## Crystals of two elements: density and volume per atom

Listed are 14 crystals of two elements with their density and volume per atom, as calculated with PBEsol+D3(BJ)+ATM in GPAW. Unlike the other columns, the mean atomic mass comes from the formula alone.

| crystal | structure | density (g/cm³) | volume per atom (Å³) | mean atomic mass (u) |
|---|---|---|---|---|
| TiAu | WC type | 12.63 | 16.10 | 122 |
| NbCo2 | cubic Laves | 9.71 | 12.01 | 70 |
| PdTe | NiAs type | 9.56 | 20.33 | 117 |
| TiRh | CsCl type | 8.82 | 14.20 | 75 |
| PtS2 | CdI2 type | 8.80 | 16.30 | 86 |
| Fe2Ge | P6/mmm | 8.47 | 12.04 | 61 |
| Ti3Ta | Fm-3m | 8.38 | 16.07 | 81 |
| AlCu3 | Fm-3m | 7.71 | 11.71 | 54 |
| Mn3Si | Fm-3m | 7.50 | 10.68 | 48 |
| ZrC | rock salt | 6.89 | 12.44 | 52 |
| TiSe | P4/nmm | 5.32 | 19.81 | 63 |
| CdS | wurtzite | 4.99 | 24.03 | 72 |
| Ti3Si | Fm-3m | 4.94 | 14.44 | 43 |
| BN | wurtzite | 3.55 | 5.81 | 12 |

Where the mean atomic mass is higher, the density is mostly higher as well. Against this tendency, CdS has a higher mean atomic mass than AlCu3 (72 u against 54 u) and still a lower density (4.99 g/cm³ against 7.71 g/cm³). Density is mean atomic mass over volume per atom. The atoms of CdS are heavier, but each occupies 24.03 Å³, against 11.71 Å³ in AlCu3, so CdS is less dense. The density ranges from 3.55 g/cm³ for BN to 12.63 g/cm³ for TiAu.